The table below lists the volume per atom, band gap and density of 8 crystals of three elements, which I calculated with LDA in GPAW 26.7.0.

```
crystal   structure  volume per atom (Å³)  band gap (eV)  density (g/cm³)
Cd2SeS          R3m                25.316            0.5             5.51
HfSeS        P2_1/m                22.086            0.3             7.26
Al3Ga5S8       P3m1                20.810            1.0             3.42
TiWSi4         F222                13.318            0.0             7.15
ZrGeO4        I-4m2                12.065            3.2             5.23
TiNbCo4       F-43m                11.681            0.0             8.92
GeSiC2        P-4m2                10.950            1.4             4.73
TiTaN2        P-6m2                 9.681            0.0            11.01
```

As a rough rule, the larger the band gap, the lower the density, with some exceptions. I would point to ZrGeO4 and Al3Ga5S8 as a case that goes against this. Although ZrGeO4 has the larger band gap (3.2 eV, compared with 1.0 eV), its density (5.23 g/cm³) is higher than that of Al3Ga5S8 (3.42 g/cm³).